# Computed net spin moments per atom across crystals that contain oxygen

The table lists the net spin moments per atom of 11 crystals that contain oxygen, calculated with PBEsol in CP2K 2026.2. The mean atomic mass is not a calculated result but follows from the formula.

```
crystal            net moment per atom (μB)  mean atomic mass (u)
AlGaFe4O8 (F-43m)                       1.3                  32.0
CrPbO4 (Cmmm)                           0.3                  53.9
TaVO4 (Pmma)                            0.3                  49.3
Ga2CuO4 (spinel)                        0.1                  38.1
In2CuO4 (spinel)                        0.1                  51.0
MnSnO3 (R-3)                            0.0                  44.3
MoGeO4 (Cmmm)                           0.0                  38.8
CrAgO2 (R-3m)                           0.8                  48.0
V3WO8 (Cmmm)                            0.4                  38.7
LaFeO3 (Pnma)                           0.6                  48.6
CrBiO3 (R32)                            0.6                  61.8
```

In this table, the net spin moment per atom and the mean atomic mass show no clear relation.